The data cover 17 crystals of four elements. Their minimum direct gaps were computed in Quantum ESPRESSO 7.5 at the LDA level. Atomic positions and cells were relaxed beforehand with r2SCAN. No calculation was needed for the mean atomic mass. The formula determines it.

| crystal | structure | minimum direct gap (eV) | mean atomic mass (u) |
|---|---|---|---|
| Ba2TiPbO6 | P4/mmm | 1.2 | 62.57 |
| Ba2HfTiO6 | P4mm | 2.4 | 59.70 |
| CdPbSeS | P3m1 | 0.7 | 107.66 |
| Al3GaB2N6 | P3m1 | 3.8 | 21.36 |
| YScIn2N4 | P4mm | 0.6 | 52.44 |
| LaYMgO4 | I4mm | 2.8 | 45.16 |
| ScZn3InO6 | R3m | 1.1 | 41.08 |
| Pb7Te3Se3S | Cm | 0.5 | 150.16 |
| Ba2TiPbO6 | Pmm2 | 0.8 | 62.57 |
| CaZrAl2O6 | R32 | 3.7 | 28.13 |
| Zn2HgSe2S | Imm2 | 0.2 | 86.89 |
| BaSr2Zr3O9 | P-3m1 | 3.4 | 48.68 |
| MgGaInO4 | R3m | 2.2 | 38.98 |
| Na3In2CoO6 | C2/m | 1.2 | 37.79 |
| AlGaInP3 | P3m1 | 0.9 | 50.74 |
| Sc3AlInN5 | R3m | 1.5 | 34.67 |
| Sr2ZrPbO6 | I4/m | 2.4 | 56.97 |

The largest minimum direct gap in the table belongs to Al3GaB2N6, at 3.8 eV. The smallest belongs to Zn2HgSe2S, at 0.2 eV. The minimum direct gap and the mean atomic mass tend to move in opposite directions. Where the minimum direct gap is larger, the mean atomic mass is mostly lower. Against the trend, the mean atomic mass of Ba2HfTiO6 is higher than that of ScZn3InO6, at 59.70 u against 41.08 u. This holds although the minimum direct gap of Ba2HfTiO6 is larger, at 2.4 eV against 1.1 eV. For the 3 crystals that contain zirconium, the minimum direct gap averages 3.2 eV. For all others it averages 1.4 eV. Some crystals in this list exist only on paper. The calculations do not show whether they can be made.